For 15 crystals of space group P6_3/m, we calculated the formation energies with PBEsol in Quantum ESPRESSO, and the results are listed in the table. Unlike the other columns, the mean atomic mass needs no calculation, since the formula alone fixes it.

```
crystal   mean atomic mass (u)  formation energy (eV/atom)
TlMo3Te3                125.00                     -0.2470
Sn3Sb4                  120.45                      0.1249
Sn3As4                   93.69                      0.1828
InMo3Se3                 91.37                     -0.4387
Y3Cu2                    78.76                     -0.0899
Y3FeCu                   77.22                      0.0403
Y3Fe2                    75.68                      0.1084
Sr3GaN3                  53.51                     -0.7596
Sr3FeN3                  51.53                     -0.7804
Sr3CrN3                  50.98                     -0.9589
Sr3AlN3                  47.41                     -0.9204
Ti3S4                    38.83                     -1.6108
Ga3NO3                   38.74                     -1.4558
SiP2O7                   20.20                     -2.4204
SiN2O7                   16.81                     -0.4259
```

In most cases, going to a crystal with a higher formation energy also brings a higher mean atomic mass. SiN2O7 and Sr3CrN3 run against this: SiN2O7 has the higher formation energy (-0.4259 eV/atom against -0.9589 eV/atom), yet its mean atomic mass is lower (16.81 u against 50.98 u). Of all the crystals listed, Sn3As4 has the highest formation energy (0.1828 eV/atom) and SiP2O7 the lowest (-2.4204 eV/atom). The 3 crystals that contain oxygen have a mean formation energy of -1.4340 eV/atom. For the others the mean is -0.4458 eV/atom.